We calculate the defect formation energy and outward shift of the neighbours of 19 molybdenum vacancies with PET-MAD-S 1.6, using UPET, and collect the results in the table below.

| crystal | crystal structure | defect | defect formation energy (eV) | mean outward shift of neighbours (Å) |
|---|---|---|---|---|
| MoO3 | P2_1/c | Mo vacancy (site 1 of 2), cell of 31 atoms | 11.28 | −0.46 |
| MoP | WC type | Mo vacancy, cell of 35 atoms | 0.36 | −0.05 |
| WMoSi4 | P2 | Mo vacancy (site 2 of 2), cell of 35 atoms | 2.72 | −0.05 |
| W2Mo2Si5Ge3 | Pm | Mo vacancy (next to 5 Ge and 5 Si), cell of 23 atoms | 3.31 | −0.04 |
| MoTe2 | – | Mo vacancy, sheet, cell of 35 atoms | 1.62 | −0.03 |
| Mo3B2 | P4/mbm | Mo vacancy (6-fold site), cell of 29 atoms | 2.03 | −0.03 |
| ZrMo2 | cubic Laves | Mo vacancy, cell of 23 atoms | 3.07 | −0.03 |
| Mo5As4 | I4/m | Mo vacancy (12-fold site), cell of 26 atoms | 1.71 | −0.03 |
| W2Mo3 | C2/m | Mo vacancy (site 2 of 2), cell of 24 atoms | 3.12 | −0.02 |
| WMoS4 | – | Mo vacancy, sheet, cell of 35 atoms | 5.90 | 0.03 |
| MoN | P6_3/mmc | Mo vacancy (site 1 of 2), −1% biaxial strain in the (0001) plane, cell of 31 atoms | 0.40 | 0.04 |
| WMoN2 | P-6m2 | Mo vacancy, cell of 31 atoms | −1.16 | 0.04 |
| Ta2Mo2CN3 | P3m1 | Mo vacancy (site 2 of 2), cell of 31 atoms | 0.40 | 0.05 |
| W2MoN3 | R32 | Mo vacancy, cell of 23 atoms | −1.94 | 0.06 |
| TaMoSe4 | – | Mo vacancy, sheet, cell of 35 atoms | 4.75 | 0.07 |
| RuMoN2 | P6_3/mmc | Mo vacancy, cell of 31 atoms | −0.35 | 0.08 |
| MoS3 | Imma | Mo vacancy, cell of 31 atoms | 2.81 | 0.10 |
| TaMoC2 | P-6m2 | Mo vacancy, cell of 35 atoms | 5.69 | 0.20 |
| BaMoO3 | cubic perovskite | Mo vacancy, cell of 34 atoms | 0.56 | 0.22 |

Knowing the outward shift of the neighbours of a crystal here tells you little about its defect formation energy. Split the table into the 5 crystals that contain nitrogen and the rest. The mean defect formation energy is −0.53 eV in the first group and 3.50 eV in the second. The defect formation energy is highest for the Mo vacancy in MoO3, at 11.28 eV, and lowest for the Mo vacancy in W2MoN3, at −1.94 eV. For the defect energies, we use neutral defects and exchange atoms with the pure elements.